Point defects in crystals that contain sulfur: calculated maximum shift of a host atom and defect formation energy

We calculated the maximum shift of a host atom and defect formation energy of 11 point defects in crystals that contain sulfur with rev-vdW-DF2 in VASP, and the table collects the results.

```
crystal     crystal structure                                             defect  max. shift of a host atom (Å)  defect formation energy (eV)
TiMoSeS3                 P3m1   Se-on-S antisite (site 1 of 6), cell of 36 atoms                           0.06                         0.520
Mo2TeS3                  P3m1                   S interstitial, cell of 25 atoms                           1.30                         1.302
PtSnSe2S2                P3m1                 S-on-Sn antisite, cell of 24 atoms                           0.10                         1.643
GeSb2Te2S2                R3m                  Sb interstitial, cell of 29 atoms                           1.73                         1.652
ReMo3S8                  Pmm2          S vacancy (site 4 of 4), cell of 23 atoms                           0.16                         1.949
Mo2Se3S                  P3m1                   S interstitial, cell of 25 atoms                           1.49                         2.138
Mo4Te5SeS2                 Pm         Te vacancy (site 4 of 5), cell of 23 atoms                           0.13                         2.395
ZnPbS2                 P6_3mc                       Pb vacancy, cell of 31 atoms                           0.22                         2.650
W2Mo2Te5S3                 Pm  Te-on-W antisite (next to 6 Te), cell of 24 atoms                           0.63                         2.927
W2SeS3                   P3m1                 W-on-Se antisite, cell of 24 atoms                           0.07                         5.693
HfSnS4                  P-3m1                       Hf vacancy, cell of 23 atoms                           0.06                         9.066
```

The defect formation energy ranges from 0.520 eV for the Se-on-S antisite in TiMoSeS3 to 9.066 eV for the Hf vacancy in HfSnS4. Sorting the crystals by maximum shift of a host atom gives no clear pattern in their defect formation energy. A mean defect formation energy of 1.872 eV holds for the 6 crystals that contain molybdenum, against 4.141 eV for the rest.

Defect energies are given for neutral defects, with atoms exchanged with the pure elements.